Included here are 10 crystals of space group P-43m that contain tellurium, each with its lattice parameter a and longitudinal speed of sound. The calculations were carried out in LAMMPS at the Stillinger-Weber level.

```
crystal   a (Å)  longitudinal speed of sound (km/s)
Hg4Te3Se   6.37                                 2.8
CdHg3Te4   6.46                                 2.9
Hg4Te3S    6.31                                 2.9
ZnHg3Te4   6.37                                 3.0
Hg4TeSe3   6.18                                 3.0
Zn3HgTe4   6.19                                 3.5
Cd4Te3S    6.32                                 3.7
Zn3CdTe4   6.19                                 3.8
Zn4Te3Se   5.99                                 4.2
Cd4TeS3    6.00                                 4.4
```

Across the set, longitudinal speed of sound ranges from 2.8 km/s for Hg4Te3Se to 4.4 km/s for Cd4TeS3. As a rule, though not without exception, a larger lattice parameter a is accompanied by a lower longitudinal speed of sound in this set.

One counter-example is Cd4Te3S, whose lattice parameter a of 6.32 Å is larger than the 6.18 Å of Hg4TeSe3. Even so, its longitudinal speed of sound is higher, at 3.7 km/s compared with 3.0 km/s. Of the crystals in the table, 6 contain mercury. Their mean longitudinal speed of sound is 3.0 km/s, whereas the others average 4.0 km/s.